Formation energy, elastic constant C12 and lattice parameter c of crystals of space group P3m1 that contain phosphorus: calculated values

The table below gives the formation energy, elastic constant C12 and lattice parameter c of 6 crystals of space group P3m1 that contain phosphorus, calculated with PBE+D3 in CP2K 2026.2.

```
crystal    formation energy (eV/atom)  C12 (GPa)  c (Å)
AlInAsP                         -0.36       44.6   6.78
Al3AsP2                         -0.62       48.6   9.62
AlTlAsP                         -0.14       41.3   6.89
Al3SbAsP                        -0.37       38.7  10.06
AlIn2AsP2                       -0.34       42.0  10.17
Al3As2P                         -0.54       45.7   9.75
```

Of the crystals in the table, Al3AsP2 has the highest elastic constant C12, at 48.6 GPa, and Al3SbAsP has the lowest elastic constant C12, at 38.7 GPa. There is a general tendency for the elastic constant C12 to be lower where the formation energy is higher. This does not hold for AlIn2AsP2 and Al3SbAsP. The formation energy of AlIn2AsP2 is higher, at -0.34 eV/atom against -0.37 eV/atom, but its elastic constant C12 is higher, at 42.0 GPa against 38.7 GPa.